# Crystals that contain nitrogen: effective electron mass, mean nearest-neighbour distance and band gap

Each row holds one of 14 crystals that contain nitrogen, together with its effective electron mass, mean nearest-neighbour distance and band gap. The values come from GFN1-xTB calculations run in tblite.

```
crystal        structure  electron mass (mₑ)  mean nearest-neighbour distance (Å)  band gap (eV)
Si2PbN4              R3m                 0.3                                1.910            1.2
Si2GeN4               Cc                 0.7                                1.780            3.5
Si2SnN4               Pm                 0.9                                1.780            1.5
Si4GeSnN8             P1                 0.8                                1.774            2.4
Si9Ge3N16             P1                 0.9                                1.772            4.0
B5P3N2               R3m                 0.6                                1.750            0.8
B3PN2              I-4m2                 1.3                                1.683            3.2
B4P3N               Imm2                 0.4                                1.654            0.7
GaB5P2N4            Amm2                 0.4                                1.584            0.4
AlGaB10As2N10         P1                 0.9                                1.542            0.6
B3PN2               Cmcm                 0.6                                1.537            0.8
Si2CN4              Aea2                 1.6                                1.510            3.8
B8AsN7              Fmm2                 0.6                                1.501            1.1
InB6N7              Fmm2                 0.8                                1.489            2.1
```

The largest mean nearest-neighbour distance in the table belongs to Si2PbN4, at 1.910 Å, and the smallest to InB6N7, at 1.489 Å. No clear connection between mean nearest-neighbour distance and band gap can be seen in these data.